Mean nearest-neighbour distance and band gap of crystals that contain magnesium

The table below collects the mean nearest-neighbour distance and band gap for 12 crystals that contain magnesium, computed with r2SCAN in the unnamed code.

```
crystal             mean nearest-neighbour distance (Å)  band gap (eV)
YMgScO4 (Aem2)                                   1.9977           4.16
BaMgF4 (Cmc2_1)                                  2.0773           8.00
MgGa3Pt (I4mm)                                   2.5905           0.00
Mg5ZnAl2 (Amm2)                                  2.9521           0.00
Mg3ZnO4 (P2/m)                                   2.1013           3.68
MgSn3 (Cu3Au type)                               3.3024           0.00
Mg3ZnSe4 (Cmmm)                                  2.7005           0.92
MgZr2Ti (P4/mmm)                                 3.0143           0.00
MgAl (Pmma)                                      2.9359           0.00
MgPd2Pt5 (I4/mmm)                                2.7578           0.00
Mg3CdSiSnO8 (R3m)                                1.8849           2.61
CaMg2AsN (C2/m)                                  2.2417           1.00
```

As a rough rule in this table, a larger band gap goes along with a smaller mean nearest-neighbour distance, with some exceptions. One exception is BaMgF4 against Mg3CdSiSnO8: BaMgF4 has the larger band gap (8.00 eV against 2.61 eV), yet its mean nearest-neighbour distance is larger, 2.0773 Å against 1.8849 Å.